Crystals of space group Cm: minimum optical phonon frequency, maximum zone-centre phonon frequency without LO shift and mean nearest-neighbour distance

Calculated with PET-MAD-S 1.6 in UPET, the minimum optical phonon frequency, maximum zone-centre phonon frequency without LO shift and mean nearest-neighbour distance of 18 crystals of space group Cm are collected in the table below.

| crystal | min. optical phonon at Γ (cm⁻¹) | max. phonon at Γ, no LO shift (cm⁻¹) | mean nearest-neighbour distance (Å) |
|---|---|---|---|
| AuHgPbSb2 | 11.29 | 168.1 | 2.815 |
| Ta3VSe10 | -29.51 | 292.5 | 2.410 |
| CuAgSnSe3 | 32.16 | 230.1 | 2.468 |
| GaSb11 | 32.04 | 159.3 | 2.849 |
| In4Sb3P | 38.15 | 292.9 | 2.694 |
| Ge2BiSbTe5 | -89.01 | 165.2 | 2.832 |
| Sc3GaIn2N6 | 84.39 | 670.4 | 2.059 |
| Cu5TeS4 | 35.35 | 346.0 | 2.256 |
| Mg10Al3Sn | 72.52 | 317.1 | 2.871 |
| AlB3Sb2N2 | -47.97 | 1233.6 | 1.769 |
| Al4Ga3As6P | 69.61 | 406.1 | 2.432 |
| GeSnSb4Se8 | -115.45 | 216.0 | 2.620 |
| Si3PbC4 | 123.63 | 856.1 | 1.930 |
| YAlGa2N4 | 117.54 | 744.2 | 1.953 |
| Al5SbAs3P3 | 48.99 | 459.8 | 2.418 |
| AlInBP3 | 104.42 | 664.4 | 2.155 |
| Si3Ge2PbC2 | 35.75 | 887.9 | 2.108 |
| TaNb5N6 | 148.43 | 675.9 | 2.219 |

The mean nearest-neighbour distance and the maximum zone-centre phonon frequency without LO shift tend to move in opposite directions: crystals with a larger mean nearest-neighbour distance mostly show a lower maximum zone-centre phonon frequency without LO shift. The tendency does not hold for Mg10Al3Sn and GeSnSb4Se8. Of the two, Mg10Al3Sn has the larger mean nearest-neighbour distance (2.871 Å against 2.620 Å), while its maximum zone-centre phonon frequency without LO shift is higher: 317.1 cm⁻¹ against 216.0 cm⁻¹. Likewise, In4Sb3P has a larger mean nearest-neighbour distance than CuAgSnSe3 (2.694 Å and 2.468 Å, respectively), but the maximum zone-centre phonon frequency without LO shift of In4Sb3P is higher, at 292.9 cm⁻¹ against 230.1 cm⁻¹. At 2.871 Å, the mean nearest-neighbour distance of Mg10Al3Sn is the largest in the set. That of AlB3Sb2N2, 1.769 Å, is the smallest.

As is customary, imaginary phonon frequencies are listed in this table as negative numbers. Any such value indicates that the structure is unstable in this form.